**Calculated band gap, formation energy and volume per atom of crystals of three elements**

The table below lists the band gap, formation energy and volume per atom of 9 crystals of three elements, which we calculate with PBE+D3(BJ) in Quantum ESPRESSO 7.5. The column for mean atomic mass comes from the formula alone.

\begin{tabular}{lrrrr}
\hline
crystal & band gap (eV) & mean atomic mass (u) & formation energy (eV/atom) & volume per atom (Å³) \\
\hline
InAuI4 (P-3m1) & 0.000 & 137 & -0.4551 & 33.4 \\
Ga2TeSe2 (R-3m) & 0.000 & 85 & -0.3562 & 23.1 \\
Bi6TeSe5 (P3m1) & 0.000 & 148 & -0.3096 & 29.7 \\
CuSO3 (P2\_1/m) & 0.471 & 29 & -0.5501 & 12.1 \\
Al2CO (Ima2) & 0.000 & 20 & -1.1660 & 11.4 \\
Sn2BrN (Pmn2\_1) & 0.276 & 83 & -0.2651 & 23.0 \\
MgCd2Cl6 (P-31m) & 3.763 & 51 & -1.4814 & 24.1 \\
HgGeF6 (P4/mmm) & 0.000 & 48 & -1.7771 & 19.2 \\
Cd2BrCl3 (Fmm2) & 2.698 & 69 & -1.1040 & 29.9 \\
\hline
\end{tabular}

In most cases, a higher mean atomic mass goes together with a larger volume per atom. Compare Ga2TeSe2 with Cd2BrCl3: Ga2TeSe2 has the higher mean atomic mass, 85 u against 69 u, while its volume per atom of 23.1 Å³ is smaller than the 29.9 Å³ of Cd2BrCl3. At the top of the range for volume per atom stands InAuI4 with 33.4 Å³. At the bottom stands Al2CO with 11.4 Å³. In most cases, the band gaps from PBE+D3(BJ) come out smaller than measured.